### Films with (100) faces: mean nearest-neighbour distance and surface energy

For 9 films with (100) faces the calculated mean nearest-neighbour distance and surface energy are given below. The calculations used PBEsol and were run in VASP 6.6.1.

```
crystal          crystal structure    film  mean nearest-neighbour distance (Å)  surface energy (J/m²)
CaSi(100)                     Cmcm   6.7 Å                               2.7125                  1.137
Ti3Nb(100)                  I4/mmm   5.9 Å                               2.6825                  1.896
Cd5TeSe2S2(100)              I-4m2   8.6 Å                               2.5594                  0.326
Mn2Cu3(100)                   C2/m  11.0 Å                               2.5056                  2.081
Ga3Sb2P(100)                  Imm2   6.2 Å                               2.4481                  0.635
TaP2(100)                     C2/m  15.4 Å                               2.4193                  2.654
MnFeNi(100)                   I4mm   3.6 Å                               2.3693                  3.042
TaCrO4(100)                   Cmmm   9.7 Å                               1.9096                  1.727
Nb2O5(100)                    C2/m   6.4 Å                               1.8719                  0.748
```

Knowing the surface energy of a crystal here says little about its mean nearest-neighbour distance. The highest surface energy in the table belongs to MnFeNi(100) (3.042 J/m²), the lowest to Cd5TeSe2S2(100) (0.326 J/m²).